Calculated values of defect formation energy and maximum gap near the Fermi level for point defects in crystals that contain silicon

The following table gives calculated values of the defect formation energy and maximum gap near the Fermi level for 16 point defects in crystals that contain silicon. All calculations were carried out with PBE in CP2K 2026.2.

| crystal | crystal structure | defect | defect formation energy (eV) | max. gap near the Fermi level (eV) |
|---|---|---|---|---|
| HfSiO4 | I4_1/amd | Si-on-Hf antisite, cell of 36 atoms | 7.410 | 3.1 |
| ZrSiO4 | I4_1/a | Si-on-Zr antisite, cell of 24 atoms | 6.291 | 3.0 |
| Y2SiGeO7 | Cm | O vacancy (site 5 of 5), cell of 32 atoms | 5.852 | 2.7 |
| SiO2 | P6_322 | O vacancy (site 2 of 2), cell of 35 atoms | 5.175 | 5.4 |
| Lu2TaNbSi4O16 | P-4m2 | O vacancy (site 2 of 4), cell of 23 atoms | 5.072 | 1.1 |
| Si2GeN4 | Cc | N vacancy (site 3 of 4), cell of 27 atoms | 4.998 | 1.2 |
| Si2SnC3 | P3m1 | C-on-Si antisite (site 2 of 2), cell of 24 atoms | 4.723 | 0.8 |
| SiC | P6_3mc | C vacancy (site 2 of 2), cell of 31 atoms | 4.050 | 0.7 |
| Si7Ge | P-43m | Ge interstitial, cell of 33 atoms | 3.993 | 0.5 |
| Si3N4 | I-43d | N vacancy, cell of 27 atoms | 3.487 | 1.8 |
| SiC2 | P3m1 | C vacancy (site 1 of 4), −1.2% biaxial strain in the (0001) plane, cell of 23 atoms | 2.086 | 0.4 |
| SiSnC2 | P3m1 | C vacancy (next to 3 Si and 1 Sn), cell of 31 atoms | 2.040 | 1.3 |
| SiGe3S8 | C2 | S vacancy (site 2 of 4), cell of 23 atoms | 1.810 | 1.5 |
| Si2Ge | C2/m | H interstitial, cell of 37 atoms | 1.374 | 0.3 |
| SiGe | Cm | Ge-on-Si antisite (site 1 of 5), cell of 30 atoms | −0.036 | 0.6 |
| Si13Ge3 | Pm | Ge-on-Si antisite (site 12 of 13), cell of 32 atoms | −0.043 | 0.6 |

The defect formation energy and the maximum gap near the Fermi level went largely together: a higher defect formation energy usually came with a larger maximum gap near the Fermi level. One exception was the C vacancy in SiC: its defect formation energy was higher than that of the S vacancy in SiGe3S8 (4.050 eV against 1.810 eV), yet its maximum gap near the Fermi level, 0.7 eV, was smaller than the 1.5 eV of the S vacancy in SiGe3S8. The defect formation energy ranged from −0.043 eV for the Ge-on-Si antisite in Si13Ge3 to 7.410 eV for the Si-on-Hf antisite in HfSiO4.

The defects were neutral, and their energies referred to atoms exchanged with the pure elements.